Calculations with CHGNet 0.3.0+D3(BJ) in the chgnet package give the bulk modulus, elastic constant C33, maximum zone-centre phonon frequency without LO shift and elastic constant C44 of 8 crystals of four elements, collected in the table.

| crystal | structure | bulk modulus (GPa) | C33 (GPa) | max. phonon at Γ, no LO shift (cm⁻¹) | C44 (GPa) |
|---|---|---|---|---|---|
| Sc3In3WO12 | R3 | 145.69 | 222 | 766.3 | 62 |
| Li2TaAsO6 | R3 | 84.57 | 103 | 741.4 | 19 |
| ZnCdSeS | P3m1 | 59.66 | 105 | 261.7 | 9 |
| RbKMnF4 | I4mm | 43.31 | 71 | 360.4 | 9 |
| CsKMnF4 | I4mm | 37.49 | 61 | 341.8 | 8 |
| MgZnSeS | P3m1 | 56.50 | 85 | 306.9 | 7 |
| Li2TaSbO6 | R3 | 66.56 | 85 | 679.8 | 4 |
| KMnTlF4 | I4mm | 43.37 | 71 | 348.7 | 6 |

With 145.69 GPa, Sc3In3WO12 shows the highest bulk modulus. CsKMnF4 shows the lowest, with 37.49 GPa. Crystals with a higher bulk modulus tend to have a higher elastic constant C33 as well. The trend does not hold for Li2TaAsO6 and ZnCdSeS. Although the bulk modulus of Li2TaAsO6 is higher (84.57 GPa versus 59.66 GPa), its elastic constant C33, 103 GPa, is lower than that of ZnCdSeS, 105 GPa. For the 3 crystals that contain oxygen, the bulk modulus averages 98.94 GPa, compared with 48.07 GPa for the rest.